Calculations with PBEsol in the unnamed code gave the density of states near the Fermi level and change in volume per atom of the 15 point defects in crystals that contain germanium in this table.

```
crystal       crystal structure                      defect  DOS within 0.4 eV of the Fermi level (states/eV per atom)  change in volume (%)
Si2GeSnC2                  P3m1   B-doped, cell of 36 atoms                                                       0.10                   0.9
Si2Ge2SnC                    Cm  Ga-doped, cell of 36 atoms                                                       0.17                  -1.5
GeSn                       P3m1                    6.25% Bi                                                       0.19                   1.2
Si2GeSn                    P3m1  Bi-doped, cell of 36 atoms                                                       0.20                   1.8
Ge                      diamond                    3.12% Li                                                       0.20                   0.1
WSiGe                      I4mm                    11.1% In                                                       0.24                   2.3
GeSn3C2                    P3m1                       25% N                                                       0.25                   1.3
Pt2SiGe                  Pmc2_1  As-doped, cell of 32 atoms                                                       0.27                   0.5
CoNi3Si2Ge2                  Pm                    12.5% Ga                                                       0.31                  -0.1
YGe3                       Cmcm  Hf-doped, cell of 32 atoms                                                       0.31                  -1.8
Hf4Co7Ge6                 Im-3m  Ir-doped, cell of 34 atoms                                                       0.50                   1.0
Ti3WSi2Ge2                   Pm  As-doped, cell of 32 atoms                                                       0.60                   0.6
Ti2SiGe                    C2/m                      20% As                                                       0.62                   1.5
La2Mn3Ir3Ge4               P2/m                      25% In                                                       0.68                   4.3
Fe3Ge                  P6_3/mmc  Co-doped, cell of 24 atoms                                                       0.89                  -0.3
```

Here the density of states near the Fermi level does not follow the change in volume per atom in any clear pattern.